For 15 crystals of space group P-3m1, the band gap, mean nearest-neighbour distance, formation energy and effective hole mass were calculated at the PBE+D3(BJ) level using VASP 6.6.1. The results are collected in the following table.

| crystal | band gap (eV) | mean nearest-neighbour distance (Å) | formation energy (eV/atom) | hole mass (mₑ) |
|---|---|---|---|---|
| ZrSb2H2O6 | 2.9 | 1.834 | -1.3814 | 2.401 |
| SiSn3S8 | 0.9 | 2.518 | -0.5178 | 1.070 |
| Hf2SnS6 | 0.9 | 2.550 | -1.3065 | 0.729 |
| Sn5Se2S8 | 0.8 | 2.606 | -0.4893 | 0.454 |
| In2SeS | 0.6 | 2.598 | -0.5253 | 0.187 |
| ZnAl2SiO6 | 0.6 | 1.812 | -2.3845 | 1.367 |
| Hf2SeS3 | 0.5 | 2.557 | -1.6055 | 0.307 |
| Al2SeS2 | 0.5 | 2.267 | -0.8257 | 0.630 |
| TiSn4S10 | 0.4 | 2.548 | -0.6834 | 1.300 |
| Hf5Se2S8 | 0.4 | 2.553 | -1.6229 | 0.313 |
| Ga2CdSiO6 | 0.4 | 1.895 | -1.6770 | 1.250 |
| CaLi2ZrO4 | 0.4 | 2.080 | -2.6116 | 1.484 |
| Pt3SnS8 | 0.4 | 2.412 | -0.4868 | 0.425 |
| PbBi4Te7 | 0.3 | 3.121 | -0.2560 | 0.079 |
| W2TeS3 | 0.3 | 2.466 | -0.6706 | 0.699 |

The effective hole mass is largest for ZrSb2H2O6 and smallest for PbBi4Te7, at 2.401 mₑ and 0.079 mₑ respectively. The mean nearest-neighbour distance and the effective hole mass tend to run in opposite directions: where the mean nearest-neighbour distance is larger, the effective hole mass is usually smaller. The trend does not hold for every pair. Hf2SnS6 has the larger mean nearest-neighbour distance (2.550 Å against 2.412 Å), yet its effective hole mass is larger than that of Pt3SnS8 (0.729 mₑ against 0.425 mₑ). With mean nearest-neighbour distance values of 1.834 Å and 1.812 Å, ZrSb2H2O6 and ZnAl2SiO6 are almost equal in this respect. Their effective hole masses, 2.401 mₑ and 1.367 mₑ, differ clearly. Averaged over the 4 crystals that contain oxygen, the effective hole mass is 1.625 mₑ, compared with 0.563 mₑ for the remaining crystals. Calculations with PBE+D3(BJ) usually yield band gaps that are smaller than measured. Calculations of this kind do not show whether all of these crystals can be made. Some of them exist only on paper.